## Band gaps across crystals of 5 elements

For 6 crystals of 5 elements, the table gives the band gaps as LDA+SOC calculations in GPAW yield them. A prior relaxation with r2SCAN supplies the crystal structures for these calculations. The mean atomic mass does not come from the calculations but follows directly from the formula.

| crystal | band gap (eV) | mean atomic mass (u) |
|---|---|---|
| CsAg2IBrCl (Amm2) | 1.79 | 98.48 |
| AlGaCu2Se2S2 (C2) | 0.81 | 55.73 |
| AlGaCu2Te2Se2 (C2) | 0.21 | 79.62 |
| ZnCuAgSnS4 (I-4) | 0.00 | 60.47 |
| WMoSbAsP2 (Pm) | 0.00 | 89.74 |
| WMoSbAsP2 (Cm) | 0.00 | 89.74 |

Across the table, the band gap and the mean atomic mass appear unrelated.